### The minimum direct gap, electron affinity and ionisation energy of films that contain germanium

The table lists the minimum direct gap, electron affinity and ionisation energy of 14 films that contain germanium. All values were calculated with PBE in CP2K. These calculations start from structures relaxed with LDA.

```
crystal         crystal structure                     film  minimum direct gap (eV)  electron affinity (eV)  ionisation energy (eV)
MgGeO3(11-20)                 R-3                    4.9 Å                    2.899                    4.00                    6.79
Cs2GeCl6(111)                   –  11 Å, Cs at the surface                    2.298                    4.23                    6.53
CsLiGeCl6(111)                  –  11 Å, Li at the surface                    1.940                    5.77                    7.71
CsAgGeCl6(111)                  –  11 Å, Ag at the surface                    1.595                    5.69                    7.28
GeSn(10-10)              wurtzite          3.7 Å, H-capped                    1.404                    3.48                    4.89
Ge3N4(0001)                P6_3/m                    6.1 Å                    1.241                    4.92                    6.16
ZnGeAs2(110)                I-42d                    7.9 Å                    0.893                    4.51                    4.88
Ga2GeTe(11-20)                R3m                    8.3 Å                    0.820                    4.02                    4.58
Si2GeN4(010)               P2_1/m                    4.4 Å                    0.783                    5.24                    5.94
Si2GeC(11-20)                P3m1                    3.4 Å                    0.651                    4.20                    4.82
Si2GeSn(100)                 Pmma          8.0 Å, H-capped                    0.591                    3.83                    4.41
Mg4SiGe(101)               P4/mmm                   14.5 Å                    0.414                    2.89                    3.24
Si3Ge2C(100)                I-4m2                    3.6 Å                    0.197                    4.25                    4.45
CsCuGeCl6(111)                  –  11 Å, Cu at the surface                    0.157                    6.59                    6.74
```

- In most cases, a higher ionisation energy goes with a larger minimum direct gap.
- Compare CsCuGeCl6(111) with Ga2GeTe(11-20). The ionisation energy is higher for CsCuGeCl6(111) (6.74 eV) than for Ga2GeTe(11-20) (4.58 eV). Still, the minimum direct gap of CsCuGeCl6(111) is smaller, at 0.157 eV against 0.820 eV.
- MgGeO3(11-20) and CsCuGeCl6(111) are close in ionisation energy (6.79 eV, 6.74 eV). They differ clearly in minimum direct gap (2.899 eV, 0.157 eV).
- The minimum direct gap ranges from 0.157 eV for CsCuGeCl6(111) to 2.899 eV for MgGeO3(11-20).